## Mean nearest-neighbour distance, formation energy and density of crystals that contain aluminium

For 9 crystals that contain aluminium, mean nearest-neighbour distance, formation energy and density were computed. The method was SevenNet-l3i5, and the program was SevenNet. The table shows the results. The mean atomic mass is not a calculated result. It follows from the formula.

<table>
<tr><th>crystal</th><th>structure</th><th>mean nearest-neighbour distance (Å)</th><th>mean atomic mass (u)</th><th>formation energy (eV/atom)</th><th>density (g/cm³)</th></tr>
<tr><td>ZnAlGaO4</td><td>R3m</td><td>1.94</td><td>32.3</td><td>-2.032</td><td>5.034</td></tr>
<tr><td>La6ZnAlC2</td><td>P4/mmm</td><td>2.80</td><td>95.0</td><td>-0.205</td><td>5.576</td></tr>
<tr><td>GaAlSb2</td><td>P-4m2</td><td>2.68</td><td>85.1</td><td>-0.153</td><td>4.721</td></tr>
<tr><td>Al2PbC2</td><td>P-3m1</td><td>2.22</td><td>57.0</td><td>0.366</td><td>6.404</td></tr>
<tr><td>Al3Cu2</td><td>P-3m1</td><td>2.48</td><td>41.6</td><td>-0.181</td><td>4.630</td></tr>
<tr><td>Ta2Al3Co</td><td>R-3m</td><td>2.58</td><td>83.6</td><td>-0.441</td><td>9.444</td></tr>
<tr><td>BaSr3Nb2Al2O12</td><td>I4mm</td><td>2.12</td><td>41.6</td><td>-2.876</td><td>5.429</td></tr>
<tr><td>Al2SnPbO6</td><td>Pmm2</td><td>1.96</td><td>47.6</td><td>-1.593</td><td>4.357</td></tr>
<tr><td>Al5In2As7</td><td>I-4m2</td><td>2.52</td><td>63.5</td><td>-0.414</td><td>4.169</td></tr>
</table>

- The mean nearest-neighbour distance is largest for La6ZnAlC2 (2.80 Å) and smallest for ZnAlGaO4 (1.94 Å).
- Crystals with a higher mean atomic mass mostly have a larger mean nearest-neighbour distance as well.
- Compare Al2SnPbO6 and Al3Cu2. For Al2SnPbO6, the mean atomic mass is 47.6 u, for Al3Cu2 it is 41.6 u. So the mean atomic mass of Al2SnPbO6 is higher. But the mean nearest-neighbour distance of Al2SnPbO6, 1.96 Å, is smaller than that of Al3Cu2, 2.48 Å.